### Sheets that contain indium and their minimum direct gap and electron affinity

The table holds 6 sheets that contain indium. It lists their minimum direct gap and electron affinity. VASP 6.6.1 was used to compute these with PBE+D3. The structures used here come from a relaxation with PBE+D3(BJ).

| crystal | form | minimum direct gap (eV) | electron affinity (eV) |
|---|---|---|---|
| LiInI2Br2 | single layer | 1.758 | 4.96 |
| InTe | parallel, Te over In | 1.091 | 4.02 |
| In3Se2S | 2 layers | 1.247 | 4.57 |
| GaInSeS | single layer | 1.362 | 4.47 |
| InSe | parallel, Se over In | 1.145 | 4.56 |
| InCuP2Se6 | single layer | 0.618 | 4.38 |

Of all crystals here, LiInI2Br2 has the largest minimum direct gap. Its value is 1.758 eV. The smallest minimum direct gap is that of InCuP2Se6, at 0.618 eV. The minimum direct gap mostly grows with the electron affinity. A few crystals may break this pattern. In3Se2S and GaInSeS go against this tendency. In3Se2S has the larger electron affinity, 4.57 eV against 4.47 eV. Yet its minimum direct gap is smaller, 1.247 eV against 1.362 eV.